Results for silver-doped crystals: gap between filled and empty levels and distance to the site's neighbours

The table below lists the gap between filled and empty levels and distance to the site's neighbours of 8 silver-doped crystals, all of which were calculated with r2SCAN in the unnamed code.

```
crystal    crystal structure                      defect  gap between filled and empty levels (eV)  mean distance to neighbours (Å)
CdHg4Te5               I-4m2  Ag-doped, cell of 30 atoms                                      0.00                           2.7713
KSbO3                    R-3  Ag-doped, cell of 40 atoms                                      2.55                           2.7711
InCuTe2                I-42d  Ag-doped, cell of 32 atoms                                      0.43                           2.7615
BiFeO3                   R3c  Ag-doped, cell of 30 atoms                                      0.57                           2.5289
Cu2SiS3               Cmc2_1  Ag-doped, cell of 36 atoms                                      1.56                           2.4897
ZnGeP2                 I-42d  Ag-doped, cell of 40 atoms                                      0.00                           2.4312
BeCdGe2P4                I-4  Ag-doped, cell of 40 atoms                                      0.00                           2.4273
YCuO2                   R-3m  Ag-doped, cell of 28 atoms                                      2.93                           2.0417
```

The distance to the site's neighbours and the gap between filled and empty levels do not appear to be connected in any clear way for these crystals. Among these crystals, Ag-doped CdHg4Te5 has the largest distance to the site's neighbours, at 2.7713 Å, while Ag-doped YCuO2 has the smallest, at 2.0417 Å.